**Worked example on crystals that contain oxygen: minimum direct gaps**

For this exercise, the minimum direct gaps of 8 crystals that contain oxygen were calculated with AM05, using Elk, and collected in the table below. The calculations started from structures that had been relaxed with PBEsol. We obtained the mean atomic mass from the formula of each crystal, not from the calculations.

| crystal | mean atomic mass (u) | minimum direct gap (eV) |
|---|---|---|
| K2TaNbO6 (Fm-3m) | 44.80 | 1.79 |
| HfTiO4 (P-42_1m) | 48.39 | 2.47 |
| BaTiO3 (Amm2) | 46.64 | 2.49 |
| LaTaO4 (P-4m2) | 63.98 | 2.54 |
| TaAlO4 (P-4m2) | 45.32 | 3.05 |
| TiO2 (Fd-3m) | 26.62 | 3.30 |
| ZrO2 (P4_2/nmc) | 41.07 | 4.10 |
| SiO2 (rutile) | 20.03 | 5.19 |

The minimum direct gap was largest for SiO2 and smallest for K2TaNbO6, with values of 5.19 eV and 1.79 eV. The table showed a tendency for the minimum direct gap to be smaller in crystals whose mean atomic mass was higher.

One exception was LaTaO4. Its mean atomic mass of 63.98 u was higher than the 44.80 u of K2TaNbO6, but its minimum direct gap of 2.54 eV was larger than the 1.79 eV of K2TaNbO6. Taking only the 3 crystals that contain tantalum, we obtained a mean minimum direct gap of 2.46 eV, compared with 3.51 eV for all others.